Here we turn to 9 films with (010) faces. Their ionisation energy, band gap and electron affinity, as listed in the table, come from calculations with r2SCAN+D4 performed in the unnamed code.

| crystal | crystal structure | film | ionisation energy (eV) | band gap (eV) | electron affinity (eV) |
|---|---|---|---|---|---|
| CsCN(010) | Amm2 | 8.6 Å | 5.97 | 5.0 | 0.970 |
| Li3Al2GaO6(010) | C2/m | 12.8 Å | 6.22 | 4.2 | 2.059 |
| SrZnO2(010) | Pnma | 5.0 Å | 4.09 | 1.5 | 2.602 |
| Mg2Zn3Te5(010) | R3m | 6.6 Å | 5.72 | 2.4 | 3.286 |
| Ga4CdBi4S(010) | R3m | 8.9 Å | 4.49 | 0.7 | 3.755 |
| ZnBe3TeSe2S(010) | Cm | 11.4 Å | 6.10 | 2.2 | 3.945 |
| AlGaIn2P4(010) | Cm | 10.0 Å | 5.58 | 1.4 | 4.206 |
| AlGaAsP(010) | Cm | 17.7 Å | 5.55 | 1.3 | 4.234 |
| ZnCd3O4(010) | C2/m | 4.9 Å | 4.86 | 0.2 | 4.620 |

No crystal in the table exceeds ZnCd3O4(010) in electron affinity (4.620 eV), and none falls below CsCN(010) (0.970 eV). Where the band gap is larger, the electron affinity is usually smaller. Counter to this trend, the band gap of AlGaIn2P4(010) (1.4 eV) is larger than that of Ga4CdBi4S(010) (0.7 eV), and yet the electron affinity of AlGaIn2P4(010) (4.206 eV) is larger than that of Ga4CdBi4S(010) (3.755 eV).